**A table of ionisation energy, electron affinity and minimum direct gap for films with (001) faces**

What follows is a table of 6 films with (001) faces together with their ionisation energy, electron affinity and minimum direct gap. The values are not measured but calculated, using HSE06@PBE as implemented in GPAW. The geometries on which these values rest were obtained earlier by relaxation with PBEsol.

```
crystal      crystal structure                     film  ionisation energy (eV)  electron affinity (eV)  minimum direct gap (eV)
RbF(001)             rock salt                    8.4 Å                   7.477                    0.68                    6.856
NaClO3(001)             P2_1/m                   12.4 Å                   7.838                    1.08                    6.785
CaCl2(001)                   –  10 Å, Ca at the surface                   7.795                    1.41                    6.446
LiAlO2(001)           P4_12_12                    9.4 Å                   7.651                    2.14                    5.515
SnF2(001)             P4_12_12                    8.2 Å                   6.397                    1.85                    5.206
CsI(001)             rock salt                    7.6 Å                   6.123                    1.24                    4.885
```

The minimum direct gap and the ionisation energy tend to go together: where the minimum direct gap is larger, the ionisation energy is mostly higher as well. The tendency does not hold everywhere. Compared with CaCl2(001), RbF(001) has the larger minimum direct gap (6.856 eV against 6.446 eV) but an ionisation energy that is lower, 7.477 eV against 7.795 eV. Among these crystals the minimum direct gap is largest for RbF(001), at 6.856 eV, and smallest for CsI(001), at 4.885 eV.